**Data for films with (110) faces that contain oxygen: mean nearest-neighbour distance and surface energy**

Calculations with SevenNet-l3i5+D3(BJ) in SevenNet were performed for 9 films with (110) faces that contain oxygen, and the resulting mean nearest-neighbour distance and surface energy are collected in the table below.

| crystal | crystal structure | film | mean nearest-neighbour distance (Å) | surface energy (J/m²) |
|---|---|---|---|---|
| HfSiO4(110) | F-43m | 5.9 Å | 1.69 | 0.566 |
| In2Si2O7(110) | C2/m | 10.5 Å | 1.73 | 1.029 |
| GeO2(110) | rutile | 9.5 Å | 1.86 | 1.297 |
| TiO2(110) | rutile | 9.7 Å | 1.89 | 1.099 |
| Ta2O5(110) | Cmmm | 11.1 Å | 1.91 | 0.834 |
| TaRhO4(110) | I4_1md | 7.1 Å | 1.94 | 1.448 |
| Ca2Ti2MnO8(110) | C2/m | 15.6 Å | 1.95 | 1.140 |
| ZrHfO4(110) | I4_1/a | 5.4 Å | 2.07 | 1.880 |
| MgO(110) | rock salt | 4.5 Å | 2.08 | 2.692 |

A higher surface energy tends to go with a larger mean nearest-neighbour distance in this table. An exception is found in GeO2(110) and Ta2O5(110): GeO2(110) has the higher surface energy of the two (1.297 J/m² against 0.834 J/m²), yet its mean nearest-neighbour distance is smaller than that of Ta2O5(110) (1.86 Å against 1.91 Å). MgO(110) is found to have the largest mean nearest-neighbour distance in the table (2.08 Å), while HfSiO4(110) has the smallest (1.69 Å).